A table of minimum direct gaps for crystals that contain silicon

For this part of the report we calculated the minimum direct gaps of 14 crystals that contain silicon using GLLB-SC in GPAW, and the results are collected in the table. The structures we used were relaxed beforehand with a different method, PBE. The mean atomic mass column is simply worked out from each formula.

| crystal | structure | minimum direct gap (eV) | mean atomic mass (u) |
|---|---|---|---|
| FeSi | P2_13 | 0.425 | 42.0 |
| SiGe3 | R3m | 0.452 | 61.5 |
| SiGe | Pmm2 | 1.053 | 50.4 |
| SiGe | C2/m | 1.079 | 50.4 |
| K2BaSi4 | Ima2 | 2.462 | 46.8 |
| HfSi2GeO8 | Pmmm | 3.906 | 36.3 |
| SiO2 | fluorite | 4.502 | 20.0 |
| ZnSiO3 | R-3 | 6.191 | 28.3 |
| TiSiO4 | P-6m2 | 6.317 | 23.3 |
| BaSrCaMgSi2O8 | P3m1 | 8.448 | 33.8 |
| RbAlSiO4 | P6_3 | 8.542 | 29.2 |
| HfSiO4 | I4_1/amd | 8.726 | 45.1 |
| SiO2 | P6_322 | 9.883 | 20.0 |
| SiO2 | R32 | 10.018 | 20.0 |

In general, the minimum direct gap goes down as the mean atomic mass goes up, although not in every case. One case that goes against this is HfSiO4 compared with SiO2 (fluorite). With a mean atomic mass of 45.1 u against 20.0 u, HfSiO4 has the higher mean atomic mass, but its minimum direct gap of 8.726 eV is larger than the 4.502 eV of SiO2 (fluorite). Likewise, for SiGe (C2/m) and FeSi the mean atomic mass is higher for SiGe (C2/m) (50.4 u against 42.0 u), but the minimum direct gap does not go along with it: 1.079 eV for SiGe (C2/m) is larger than 0.425 eV for FeSi. On average, the minimum direct gap is 7.393 eV for the 9 crystals that contain oxygen and 1.094 eV for the rest. Of all the crystals in the table, SiO2 (R32) has the largest minimum direct gap (10.018 eV) and FeSi the smallest (0.425 eV).